### Distance to the site's neighbours and change in volume per atom for a set of point defects in crystals that contain oxygen

Listed here are 11 point defects in crystals that contain oxygen with their distance to the site's neighbours and change in volume per atom, all calculated at the MACE-MPA-0 level using MACE 0.3.16.

```
crystal,crystal structure,defect,mean distance to neighbours (Å),change in volume (%)
ZrTiO4,I-4m2,"Si-doped, cell of 30 atoms",1.8546,-2.49
HfTiO4,Pmma,6.25% N,2.0292,-0.16
TaNbB2O8,I-4m2,"W-doped, cell of 48 atoms",2.1037,0.49
ZrHfO4,P-4m2,12.5% F,2.2658,0.52
MnSiO4,Cmmm,"Fe-doped, cell of 36 atoms",1.9524,0.92
Ga2O3,C2/m,12.5% Ge,1.8028,0.95
LiNbO3,R3c,"Au-doped, cell of 40 atoms",2.5393,1.98
In2Ge2O7,Fd-3m,"S-doped, cell of 44 atoms",2.2759,3.32
Fe2BiSbO6,R3,"Pb-doped, cell of 40 atoms",2.2194,4.16
MgZn3O4,P3m1,"Se-doped, cell of 32 atoms",2.3612,4.63
Si3GeO8,P2/m,12.5% P,2.4306,46.65
```

Au-doped LiNbO3 has the largest distance to the site's neighbours in the table (2.5393 Å), and Ga2O3 with 12.5% Ge the smallest distance to the site's neighbours (1.8028 Å). Crystals with a larger change in volume per atom tend to have a larger distance to the site's neighbours as well. The tendency does not hold for Ga2O3 with 12.5% Ge against HfTiO4 with 6.25% N: the change in volume per atom is larger for Ga2O3 with 12.5% Ge (0.95 % against -0.16 %), whereas its distance to the site's neighbours is smaller (1.8028 Å against 2.0292 Å).